Crystals of space group R-3m: formation energy, density and mean nearest-neighbour distance

Using UPET with PET-MAD-S 1.6, the formation energy, density and mean nearest-neighbour distance were calculated for 9 crystals of space group R-3m. The table below shows what came out. The column with the mean atomic mass is different from the others, because it depends only on the formula and not on any calculation.

| crystal | formation energy (eV/atom) | mean atomic mass (u) | density (g/cm³) | mean nearest-neighbour distance (Å) |
|---|---|---|---|---|
| Zn4GaAgOs2 | 0.2840 | 102.45 | 12.08 | 2.6104 |
| Ge2TeSe | −0.0624 | 87.96 | 5.95 | 2.8808 |
| Nb2GaC | −0.5885 | 66.89 | 7.64 | 2.3460 |
| AlMo | 0.0214 | 61.47 | 6.75 | 2.7473 |
| BaGeF6 | −3.3957 | 40.49 | 4.86 | 1.9277 |
| Ti8C5 | −0.9007 | 34.08 | 4.56 | 2.1122 |
| Li4AuF5 | −2.6425 | 31.97 | 5.72 | 2.0621 |
| MgAl7 | 0.0200 | 26.65 | 2.66 | 2.8201 |
| MgAl4 | 0.0289 | 26.45 | 2.58 | 2.8262 |

Of all the crystals in the table, Ge2TeSe has the largest mean nearest-neighbour distance, at 2.8808 Å, and BaGeF6 has the smallest mean nearest-neighbour distance, at 1.9277 Å. There is a tendency in the table: where the formation energy is higher, the mean nearest-neighbour distance is usually larger as well. It is a tendency, not a strict law, so some crystals may not follow it. One exception is given by Zn4GaAgOs2 and Ge2TeSe, with values of formation energy of 0.2840 eV/atom and −0.0624 eV/atom and values of mean nearest-neighbour distance of 2.6104 Å and 2.8808 Å. Here the crystal with the higher formation energy, Zn4GaAgOs2, has the smaller mean nearest-neighbour distance.